For 13 crystals of space group P4/mmm that contain zinc, the bulk modulus and Debye temperature have been calculated with PBE, using VASP. The results are collected in the table below.

```
crystal	bulk modulus (GPa)	elastic Debye temperature (K)
ZnPt	176	284.80
ZnFeCo2	163	424.83
ZnNi	148	388.60
Y2ZnRh	79	255.04
Y2ZnPt	78	249.48
MgZnSe2	65	324.96
Ca2ZnCdS4	63	367.65
Zn2TeSe	61	249.17
La2ZnAu	54	177.39
Ca2ZnCdSe4	53	274.32
MgZnTe2	49	219.66
ZnSnPF	47	243.20
La2MgZn	39	221.77
```

The Debye temperature ranges from 177.39 K for La2ZnAu to 424.83 K for ZnFeCo2. A higher bulk modulus is, for the most part, accompanied by a higher Debye temperature. The comparison of Y2ZnRh with Ca2ZnCdS4 runs against this tendency. Although the bulk modulus of Y2ZnRh is higher, at 79 GPa compared with 63 GPa, its Debye temperature of 255.04 K is lower than the 367.65 K of Ca2ZnCdS4.